This table covers Young's modulus, bulk modulus and density for 12 crystals of three elements. The numbers come from calculations. They were run in UPET with PET-MAD-S 1.6.

```json
[
  {"crystal": "K2AgBr3", "structure": "P-3m1", "Young's modulus (GPa)": 20.2, "bulk modulus (GPa)": 22, "density (g/cm³)": 3.8},
  {"crystal": "PbSeO3", "structure": "P2_1/m", "Young's modulus (GPa)": 39.0, "bulk modulus (GPa)": 45, "density (g/cm³)": 7.0},
  {"crystal": "Li2ZnAl", "structure": "Heusler", "Young's modulus (GPa)": 54.2, "bulk modulus (GPa)": 39, "density (g/cm³)": 3.0},
  {"crystal": "SrCdF4", "structure": "P4/nmm", "Young's modulus (GPa)": 70.4, "bulk modulus (GPa)": 90, "density (g/cm³)": 5.3},
  {"crystal": "GaH2F", "structure": "P4/mmm", "Young's modulus (GPa)": 120.0, "bulk modulus (GPa)": 74, "density (g/cm³)": 3.3},
  {"crystal": "InB2N3", "structure": "Cm", "Young's modulus (GPa)": 199.6, "bulk modulus (GPa)": 145, "density (g/cm³)": 4.6},
  {"crystal": "VPdPt", "structure": "Pmmn", "Young's modulus (GPa)": 231.2, "bulk modulus (GPa)": 203, "density (g/cm³)": 13.7},
  {"crystal": "Nb4C3N", "structure": "Pm-3m", "Young's modulus (GPa)": 298.0, "bulk modulus (GPa)": 244, "density (g/cm³)": 7.8},
  {"crystal": "W2MoN3", "structure": "Cm", "Young's modulus (GPa)": 330.2, "bulk modulus (GPa)": 321, "density (g/cm³)": 13.8},
  {"crystal": "TaV3C4", "structure": "Pm-3m", "Young's modulus (GPa)": 373.0, "bulk modulus (GPa)": 248, "density (g/cm³)": 8.2},
  {"crystal": "ScHfN2", "structure": "R-3m", "Young's modulus (GPa)": 394.8, "bulk modulus (GPa)": 221, "density (g/cm³)": 9.1},
  {"crystal": "Ti3MoC4", "structure": "I4/mmm", "Young's modulus (GPa)": 404.4, "bulk modulus (GPa)": 260, "density (g/cm³)": 5.9}
]
```

There is a trend here. Where the bulk modulus is higher, the density is mostly higher as well. An exception is Ti3MoC4 compared with VPdPt. Its bulk modulus is higher: 260 GPa versus 203 GPa. Its density is lower: 5.9 g/cm³ versus 13.7 g/cm³.